**Computed Fermi velocity, density, formation energy and lattice parameter c for crystals of the NiAs type**

The table below lists the Fermi velocity, density, formation energy and lattice parameter c of 12 crystals of the NiAs type, all calculated with PBEsol in VASP.

| crystal | mean Fermi velocity (×10⁵ m/s) | density (g/cm³) | formation energy (eV/atom) | c (Å) |
|---|---|---|---|---|
| ZrS | 4.03 | 6.0 | -1.7391 | 7.02 |
| CrN | 3.60 | 7.0 | -0.7441 | 5.10 |
| ZrGe | 4.42 | 6.5 | -0.6138 | 6.79 |
| CrP | 3.53 | 5.8 | -0.6030 | 5.95 |
| ZrSi | 3.98 | 4.9 | -0.5251 | 6.81 |
| TaGe | 5.27 | 12.8 | -0.1923 | 8.19 |
| CrAs | 3.70 | 6.9 | -0.1510 | 5.52 |
| CuPt | 7.32 | 16.0 | -0.1485 | 8.55 |
| InSb | 9.04 | 7.1 | 0.0320 | 7.31 |
| AsTe | 8.86 | 6.7 | 0.1686 | 7.50 |
| NbRu | 5.04 | 9.3 | 0.2045 | 5.41 |
| NbAg | 2.46 | 8.5 | 1.1241 | 5.25 |

On the whole, the Fermi velocity is higher where the lattice parameter c is larger. An exception is found in ZrSi and NbRu, where the crystal with the larger lattice parameter c, ZrSi (6.81 Å against 5.41 Å), has the lower Fermi velocity, 3.98 ×10⁵ m/s against 5.04 ×10⁵ m/s. Among the entries, 3 crystals contain chromium. Their Fermi velocity averages 3.61 ×10⁵ m/s, while the others average 5.60 ×10⁵ m/s.